For a first look at point defects in crystals that contain aluminium, the table shows the outward shift of the neighbours, density of states near the Fermi level and maximum shift of a host atom of 8 of them, as calculated with r2SCAN in VASP.

| crystal | crystal structure | defect | mean outward shift of neighbours (Å) | DOS within 0.4 eV of the Fermi level (states/eV per atom) | max. shift of a host atom (Å) |
|---|---|---|---|---|---|
| Al2AgPd | Heusler | Ag vacancy, cell of 31 atoms | −0.14 | 0.205 | 0.14 |
| Al3In3As2N4 | P3m1 | N vacancy (site 3 of 4), cell of 35 atoms | −0.05 | 0.117 | 0.16 |
| Al4CuIr | I422 | Cu vacancy, cell of 23 atoms | −0.03 | 0.383 | 0.05 |
| NbAl6W | C2/m | Al vacancy (next to 8 Al, 2 Nb and 2 W), cell of 23 atoms | −0.03 | 0.166 | 0.10 |
| AlCu3 | Pmmm | Cu vacancy (next to 4 Al and 8 Cu), cell of 31 atoms | −0.02 | 0.278 | 0.07 |
| TaNb2Al9 | Immm | Al vacancy (site 4 of 4), cell of 35 atoms | −0.02 | 0.301 | 0.06 |
| La3Al11 | Immm | Al vacancy (12-fold site), cell of 27 atoms | 0.00 | 0.321 | 0.08 |
| LiAl2Rh | Heusler | Rh vacancy, cell of 31 atoms | 0.06 | 0.339 | 0.06 |

The maximum shift of a host atom and the density of states near the Fermi level tend to move in opposite directions: where the maximum shift of a host atom is larger, the density of states near the Fermi level is mostly lower. The trend is not followed by the Ag vacancy in Al2AgPd and the Al vacancy in NbAl6W. The maximum shift of a host atom of the Ag vacancy in Al2AgPd is larger (0.14 Å, against 0.10 Å for the Al vacancy in NbAl6W), while the density of states near the Fermi level of the Ag vacancy in Al2AgPd, at 0.205 states/eV per atom, is higher than the 0.166 states/eV per atom of the Al vacancy in NbAl6W. The largest maximum shift of a host atom belongs to the N vacancy in Al3In3As2N4 (0.16 Å), and the smallest to the Cu vacancy in Al4CuIr (0.05 Å).